# Calculated lattice parameter b and lattice parameter c of crystals of space group Pnc2 that contain oxygen

Calculated values of lattice parameter b and lattice parameter c for 6 crystals of space group Pnc2 that contain oxygen are collected in the table. The calculations used rigid-ion Morse in LAMMPS 22 Jul 2025. Unlike the other columns, the mean atomic mass comes from the formula, not from the calculations.

```json
[
  {"crystal": "TiGeO4", "b (Å)": 4.491, "c (Å)": 5.435, "mean atomic mass (u)": 31},
  {"crystal": "ZrTiO4", "b (Å)": 4.759, "c (Å)": 5.686, "mean atomic mass (u)": 34},
  {"crystal": "SnSiO4", "b (Å)": 4.655, "c (Å)": 5.722, "mean atomic mass (u)": 35},
  {"crystal": "TiSnO4", "b (Å)": 4.680, "c (Å)": 5.630, "mean atomic mass (u)": 38},
  {"crystal": "GeSnO4", "b (Å)": 4.625, "c (Å)": 5.555, "mean atomic mass (u)": 43},
  {"crystal": "ZrSnO4", "b (Å)": 4.828, "c (Å)": 5.772, "mean atomic mass (u)": 46}
]
```

Crystals with a larger lattice parameter c mostly have a larger lattice parameter b as well, though not without exceptions. Compare SnSiO4 with ZrTiO4: SnSiO4 has the larger lattice parameter c, 5.722 Å against 5.686 Å, and still its lattice parameter b (4.655 Å) is smaller than that of ZrTiO4 (4.759 Å). Looking at the lattice parameter b alone, the range runs from 4.491 Å for TiGeO4 to 4.828 Å for ZrSnO4.